**Refractive index at 589 nm and minimum direct gap of crystals that contain germanium**

The table lists the refractive index at 589 nm and minimum direct gap of 10 crystals that contain germanium, calculated with PBEsol in GPAW. Unlike the other columns, the mean atomic mass is not a result of the calculations but of the formula.

```
crystal           structure  refractive index at 589 nm  minimum direct gap (eV)  mean atomic mass (u)
GeCO4                   I-4                         1.9                      5.0                 24.77
GeSnO4                  I-4                         1.9                      3.0                 42.56
Sc2Ge2O7               C2/m                         2.0                      4.3                 31.56
GeSiO3     cubic perovskite                         2.9                      2.4                 29.74
ZnCu2GeS4             I-42m                         2.9                      0.4                 49.17
HfGeO3     cubic perovskite                         3.4                      1.8                 59.82
ZrGeO3     cubic perovskite                         3.4                      1.8                 42.37
TiGeO3     cubic perovskite                         3.6                      2.1                 33.70
Ge2PN3                 P2_1                         3.9                      1.4                 36.38
Ge4Te3Se                 Pm                         3.9                      0.3                 94.04
```

Of the crystals, 7 contain oxygen. Their mean refractive index at 589 nm is 2.7, against 3.6 for the others. Minimum direct gap and refractive index at 589 nm mostly run opposite: a larger minimum direct gap usually means a lower refractive index at 589 nm. This does not hold for TiGeO3 and ZnCu2GeS4. The minimum direct gap of TiGeO3, 2.1 eV, exceeds the 0.4 eV of ZnCu2GeS4, but the refractive index at 589 nm of TiGeO3 is higher: 3.6 against 2.9.